Sulfur vacancies in crystals that contain sulfur: outward shift of the neighbours, maximum shift of a host atom and defect formation energy

The table below lists outward shift of the neighbours, maximum shift of a host atom and defect formation energy for 18 sulfur vacancies in crystals that contain sulfur, calculated with r2SCAN+D3(BJ) in VASP 6.6.1.

| crystal | crystal structure | defect | mean outward shift of neighbours (Å) | max. shift of a host atom (Å) | defect formation energy (eV) |
|---|---|---|---|---|---|
| HfSnS4 | P3m1 | S vacancy (site 3 of 4), cell of 23 atoms | 0.06 | 0.065 | 4.627 |
| BiSBr | Pnma | S vacancy, cell of 23 atoms | -0.18 | 0.464 | 1.795 |
| WSeS | Pm | S vacancy (site 1 of 4), cell of 23 atoms | -0.04 | 0.052 | 3.837 |
| ZrTi2S6 | P-3m1 | S vacancy (site 1 of 3), cell of 35 atoms | 0.04 | 0.035 | 3.720 |
| TaW3S8 | Pmm2 | S vacancy (site 4 of 4), cell of 23 atoms | -0.10 | 0.117 | 3.148 |
| HfTiSe2S2 | Pm | S vacancy (next to 2 Hf and 1 Ti), cell of 23 atoms | 0.34 | 0.366 | 3.547 |
| Hf3SeS5 | P3m1 | S vacancy (site 2 of 5), cell of 35 atoms | 0.07 | 0.073 | 4.705 |
| HfTiS4 | P-3m1 | S vacancy (next to 3 Hf), cell of 23 atoms | 0.05 | 0.045 | 4.282 |
| Hf2Se3S | P3m1 | S vacancy, cell of 23 atoms | 0.08 | 0.078 | 4.759 |
| TiMoTe2S2 | P-6m2 | S vacancy, cell of 23 atoms | 0.30 | 1.399 | 1.131 |
| NbMo3S8 | Pmm2 | S vacancy (site 4 of 4), cell of 23 atoms | -0.02 | 0.051 | 3.519 |
| NbWSe2S2 | P-6m2 | S vacancy, cell of 23 atoms | 0.16 | 0.397 | 2.787 |
| Bi2Sb2Te3S3 | R3m | S vacancy (site 1 of 3), cell of 29 atoms | -0.10 | 0.225 | 2.070 |
| NbW2MoS8 | P-6m2 | S vacancy (site 3 of 4), cell of 35 atoms | -0.03 | 0.046 | 3.674 |
| TaWSe3S | P3m1 | S vacancy, cell of 23 atoms | -0.03 | 0.041 | 4.130 |
| Sb4Se3S3 | Pm | S vacancy (site 2 of 6), cell of 39 atoms | -0.20 | 0.648 | 1.734 |
| WMoS4 | Pmma | S vacancy (next to 1 Mo and 2 W), cell of 23 atoms | -0.03 | 0.045 | 3.502 |
| TiSnSeS3 | P3m1 | S vacancy (site 2 of 6), cell of 35 atoms | 0.01 | 0.677 | 1.980 |

The maximum shift of a host atom of the S vacancy in TiMoTe2S2 is the largest in the set (1.399 Å), and that of the S vacancy in ZrTi2S6 is the smallest (0.035 Å). Crystals with a higher defect formation energy tend to have a smaller maximum shift of a host atom, though not without exceptions. The S vacancy in Hf2Se3S goes against this: its defect formation energy is higher than that of the S vacancy in WMoS4 (4.759 eV against 3.502 eV), yet its maximum shift of a host atom is larger (0.078 Å against 0.045 Å). The 5 crystals that contain titanium have a mean maximum shift of a host atom of 0.504 Å, the rest a mean of 0.177 Å.

Defect energies are for neutral defects, with atoms exchanged with the pure elements.